Ionisation energy, electron affinity and band gap of films with (010) faces

I ran LAK calculations in VASP for 10 films with (010) faces. The table gives their ionisation energy, electron affinity and band gap. The structures were not relaxed with the method used here. That step was done with PBE.

| crystal | crystal structure | film | ionisation energy (eV) | electron affinity (eV) | band gap (eV) |
|---|---|---|---|---|---|
| MgSiN2(010) | Pna2_1 | 16.2 Å | 5.74 | 2.21 | 3.528 |
| LuSc2N3(010) | Immm | 9.2 Å | 3.63 | 2.98 | 0.644 |
| TaTlS3(010) | Pnma | 3.5 Å | 6.72 | 5.04 | 1.675 |
| MgSn2O3(010) | P2_1/m | 8.0 Å | 4.83 | 3.08 | 1.748 |
| CuAgS(010) | Cmcm | 3.4 Å | 5.35 | 3.78 | 1.565 |
| Ta2O5(010) | Cmmm | 6.6 Å | 5.94 | 3.38 | 2.556 |
| CaMgF4(010) | Cmmm | 3.6 Å | 7.26 | 2.81 | 4.447 |
| Al2GaAs2P(010) | Imm2 | 18.0 Å | 5.63 | 3.97 | 1.662 |
| SiGeO4(010) | Cmmm | 6.2 Å | 8.41 | 5.36 | 3.051 |
| MgV2O6(010) | C2/m | 3.5 Å | 7.77 | 4.96 | 2.803 |

Crystals with a larger band gap mostly have a higher ionisation energy as well. It is a tendency, not a strict rule. MgSiN2(010) is one case that doesn't fit. Its band gap of 3.528 eV is larger than the 1.675 eV of TaTlS3(010). Its ionisation energy of 5.74 eV is lower than the 6.72 eV of TaTlS3(010). A further case is MgSn2O3(010) next to Al2GaAs2P(010). The band gap is 1.748 eV for MgSn2O3(010) and 1.662 eV for Al2GaAs2P(010), which makes it larger for MgSn2O3(010). The ionisation energy of MgSn2O3(010), at 4.83 eV, is still lower than that of Al2GaAs2P(010), at 5.63 eV. The band gap of CaMgF4(010) is the largest here, 4.447 eV. The band gap of LuSc2N3(010) is the smallest, 0.644 eV. 4 crystals in the table contain magnesium. Their mean band gap is 3.131 eV, against 1.859 eV for the others.